## Table of mean nearest-neighbour distance and density for crystals of space group Fmm2

The table lists the mean nearest-neighbour distance and density of 10 crystals of space group Fmm2, calculated with PBE in SIESTA 5.4.2. The column with the mean atomic mass follows from the formula alone.

| crystal | mean nearest-neighbour distance (Å) | mean atomic mass (u) | density (g/cm³) |
|---|---|---|---|
| Al3GaAs2N2 | 2.1199 | 41 | 4.12 |
| Si3Sn | 2.4428 | 51 | 3.30 |
| Cs2Zr2Au2PN3 | 2.2872 | 92 | 5.47 |
| K2Zr2Au2PN3 | 2.2280 | 73 | 4.81 |
| Rb2Zr2Au2PN3 | 2.2565 | 82 | 5.16 |
| Li3PSe2S2 | 2.2801 | 34 | 2.60 |
| Ag2AuSb3 | 2.9081 | 130 | 9.32 |
| Al3CoCu2 | 2.4584 | 44 | 5.36 |
| Nb4C3N | 2.2579 | 53 | 7.61 |
| CuPd5As2P2 | 2.4121 | 81 | 7.24 |

In general, the mean atomic mass is higher where the density is higher. The tendency fails for Nb4C3N and Rb2Zr2Au2PN3. Although Nb4C3N has the higher density, 7.61 g/cm³ against 5.16 g/cm³, its mean atomic mass of 53 u is lower than the 82 u of Rb2Zr2Au2PN3. Density is mean atomic mass over volume per atom, so the larger volume per atom of Rb2Zr2Au2PN3 (26.4 Å³, against 11.5 Å³ for Nb4C3N) makes it the less dense crystal even though its atoms are heavier. The density ranges from 2.60 g/cm³ for Li3PSe2S2 to 9.32 g/cm³ for Ag2AuSb3. The density increases steadily down the group in the series K2Zr2Au2PN3 4.81 g/cm³, Rb2Zr2Au2PN3 5.16 g/cm³, Cs2Zr2Au2PN3 5.47 g/cm³.